The density, density of states near the Fermi level and volume per atom given below for 8 crystals that contain niobium come from calculations with PBEsol in SIESTA. Unlike the other columns, the mean atomic mass comes straight from the chemical formula and was not calculated.

```
crystal,structure,density (g/cm³),mean atomic mass (u),DOS within 0.2 eV of the Fermi level (states/eV per atom),volume per atom (Å³)
NbVN2,P-6m2,7.4,43,0.2,9.62
NbO2,I4_1/amd,5.9,42,0.2,11.65
NbW2Si6,C222,8.5,70,0.2,13.67
SrNbO3,Imma,5.9,46,0.3,12.93
Zr2TiNbN2,Amm2,6.8,59,0.5,14.25
Nb2SiC,P4/mmm,6.8,56,0.5,13.87
NbVN2,P3m1,6.1,43,0.5,11.69
TaNbS5,Pm,4.3,62,0.6,23.98
```

Of all the crystals listed, TaNbS5 has the largest volume per atom (23.98 Å³) and NbVN2 (P-6m2) the smallest (9.62 Å³). The mean atomic mass tends to follow the volume per atom, being higher for most crystals whose volume per atom is larger. A counterexample is Zr2TiNbN2, whose volume per atom (14.25 Å³) is larger than that of NbW2Si6 (13.67 Å³) but whose mean atomic mass (59 u) is lower than the value for NbW2Si6 (70 u).